Band gaps for a set of crystals that contain chlorine

Listed are 15 crystals that contain chlorine together with their band gaps. The numbers come from calculations with PW91, run in VASP. The crystal structures were relaxed beforehand with PBEsol, a different method from the one used for the values here. Unlike the other columns, the mean atomic mass comes from the formula alone and needs no calculation.

```json
[
  {"crystal": "AlCl2 (Pnna)", "band gap (eV)": 3.302, "mean atomic mass (u)": 33},
  {"crystal": "K2LiInCl6 (P4/mmm)", "band gap (eV)": 1.431, "mean atomic mass (u)": 41},
  {"crystal": "GaCl2 (Pnna)", "band gap (eV)": 3.506, "mean atomic mass (u)": 47},
  {"crystal": "Rb2LiInCl6 (P4/mmm)", "band gap (eV)": 1.199, "mean atomic mass (u)": 51},
  {"crystal": "Li2TaNbP2Cl2 (P-6m2)", "band gap (eV)": 0.000, "mean atomic mass (u)": 53},
  {"crystal": "Cs2LiInCl6 (P4/mmm)", "band gap (eV)": 1.056, "mean atomic mass (u)": 60},
  {"crystal": "Cs2GeCl6 (Fm-3m)", "band gap (eV)": 2.197, "mean atomic mass (u)": 61},
  {"crystal": "InCl2 (Pnna)", "band gap (eV)": 2.538, "mean atomic mass (u)": 62},
  {"crystal": "CdPtCl6 (R-3)", "band gap (eV)": 1.422, "mean atomic mass (u)": 65},
  {"crystal": "CsRbSn2Cl6 (P4/mmm)", "band gap (eV)": 0.635, "mean atomic mass (u)": 67},
  {"crystal": "Cs4ZnCl6 (Im-3m)", "band gap (eV)": 3.961, "mean atomic mass (u)": 74},
  {"crystal": "LiInTl2Cl6 (P4/mmm)", "band gap (eV)": 1.717, "mean atomic mass (u)": 74},
  {"crystal": "Cs2InBiCl6 (P4/mmm)", "band gap (eV)": 0.000, "mean atomic mass (u)": 80},
  {"crystal": "CsRbPb2Cl6 (P4/mmm)", "band gap (eV)": 1.936, "mean atomic mass (u)": 85},
  {"crystal": "Cs2Pb2BrCl5 (Cmmm)", "band gap (eV)": 1.982, "mean atomic mass (u)": 94}
]
```

The series AlCl2 3.302 eV, GaCl2 3.506 eV, InCl2 2.538 eV replaces one element by the next one down its group each time. The band gap does not change in one direction throughout. Knowing the band gap of a crystal here tells you little about its mean atomic mass, because the two do not track each other in any clear way. If you separate out the 5 crystals that contain lithium, their mean band gap comes to 1.081 eV. The remaining crystals have a mean of 2.148 eV.